Calculated band gap, mean nearest-neighbour distance and density for 8 crystals that contain zinc are given in the table. The calculations used rev-vdW-DF2 as implemented in CP2K 2026.2.

| crystal | band gap (eV) | mean nearest-neighbour distance (Å) | density (g/cm³) |
|---|---|---|---|
| ZnCdAsPS6 (P1) | 1.5 | 2.23 | 3.639 |
| ZnHgS2 (R3m) | 0.2 | 2.41 | 5.924 |
| ZnSnS2 (P-6m2) | 0.3 | 2.46 | 3.719 |
| Sr2ZnAs2 (I4/mmm) | 0.2 | 2.64 | 4.037 |
| ZnCd2Te3 (I-4m2) | 0.6 | 2.78 | 5.478 |
| LiZnSb (P4/nmm) | 0.0 | 2.82 | 5.037 |
| Hf2ZnPd (Heusler) | 0.0 | 2.87 | 12.121 |
| ZrZn (CsCl type) | 0.0 | 2.88 | 7.079 |

On the whole, the mean nearest-neighbour distance runs against the band gap: where the band gap is larger, the mean nearest-neighbour distance is usually smaller. One departure from the trend: ZnCd2Te3 has a larger band gap than ZnHgS2 (0.6 eV versus 0.2 eV), while its mean nearest-neighbour distance is larger (2.78 Å versus 2.41 Å). For the 3 crystals that contain sulfur, the band gap averages 0.7 eV. The remaining crystals average 0.2 eV.